Here we turn to 13 point defects in crystals that contain silicon. Their distance to the site's neighbours, change in volume per atom, density of states near the Fermi level and substitution energy, as listed in the table, come from calculations with PBE performed in GPAW 26.7.0.

```
crystal      crystal structure                      defect  mean distance to neighbours (Å)  change in volume (%)  DOS within 0.4 eV of the Fermi level (states/eV per atom)  substitution energy (eV)
WSi2                    I4/mmm  Ta-doped, cell of 27 atoms                             2.65                 0.807                                                      0.182                     -0.21
La3Si2                  P4/mbm  Lu-doped, cell of 30 atoms                             3.13                -1.002                                                      0.986                     -0.16
Si3Ge4Sn                   R3m  Al-doped, cell of 32 atoms                             2.47                 0.343                                                      0.092                     -0.10
SiGe4C5                     Cm  Ga-doped, cell of 30 atoms                             2.07                 0.019                                                      0.068                     -0.05
Ta6AlSiC4                P-6m2  Ge-doped, cell of 48 atoms                             2.73                 0.271                                                      0.334                      0.20
CaAl2Si2                 P-3m1  Zn-doped, cell of 30 atoms                             2.55                -0.037                                                      0.161                      0.38
Si3Ge3C2                  P3m1  Al-doped, cell of 32 atoms                             2.36                -0.270                                                      0.166                      0.38
SnGeSiC                    R3m  Sb-doped, cell of 32 atoms                             2.55                 3.006                                                      0.198                      0.56
WSiGe                     Cmcm  As-doped, cell of 36 atoms                             2.72                 0.678                                                      0.225                      0.93
Si6GeC                    P3m1  In-doped, cell of 32 atoms                             2.51                 1.220                                                      0.143                      1.25
Si4Ge3C                  P-43m  Bi-doped, cell of 32 atoms                             2.59                 3.230                                                      0.157                      1.31
AlW2Si3                   P4mm  Sn-doped, cell of 24 atoms                             2.77                 2.647                                                      0.343                      1.67
Zr4Pt3RuSi4                 Pm  Bi-doped, cell of 24 atoms                             2.86                 3.660                                                      0.481                      2.58
```

No crystal in the table exceeds Lu-doped La3Si2 in distance to the site's neighbours (3.13 Å), and none falls below Ga-doped SiGe4C5 (2.07 Å). Broadly speaking, distance to the site's neighbours and density of states near the Fermi level move together: the crystals whose distance to the site's neighbours is larger mostly show a higher density of states near the Fermi level. The tendency is not without exceptions. Thus In-doped Si6GeC has a larger distance to the site's neighbours than Al-doped Si3Ge3C2 (2.51 Å against 2.36 Å), yet its density of states near the Fermi level is lower: 0.143 states/eV per atom compared with 0.166 states/eV per atom. The 7 crystals that contain germanium have a mean distance to the site's neighbours of 2.47 Å, compared with 2.78 Å for the rest.

Here the defects carry no charge, and the energies assume that atoms are exchanged with the pure elements.